Crystals of two elements compared by volume per atom and density

The table lists volume per atom and density for 17 crystals of two elements. All values were calculated with r2SCAN in VASP.

```
crystal     structure  volume per atom (Å³)  density (g/cm³)
ZnS            P6_3mc                  19.6              4.1
Y2O3          P-42_1c                  17.8              4.2
TiN             Pm-3m                  11.6              4.4
NiS2             Pa-3                  14.6              4.7
KSn2      cubic Laves                  31.2              4.9
LaSi2        I4_1/amd                  21.8              5.0
GdS       zinc blende                  29.8              5.3
YNi              Pnma                  20.1              6.1
Zn2Ge    antifluorite                  17.7              6.4
La7Ni3         P6_3mc                  28.4              6.7
Ag2Se    antifluorite                  21.8              7.5
NdO         rock salt                  15.7              8.5
Cr5Mo3         P4/mmm                  13.0              8.7
Pd3P             Pnma                  14.7              9.9
HfCr2     cubic Laves                  14.5             10.8
HfMo2     cubic Laves                  17.9             11.5
TaMo        CsCl type                  16.7             13.8
```

The volume per atom and the density show no clear relation in this table. The density is the ratio of mean atomic mass to volume per atom. Taking mass in u and volume in Å³, the result times 1.6605 is in g/cm³.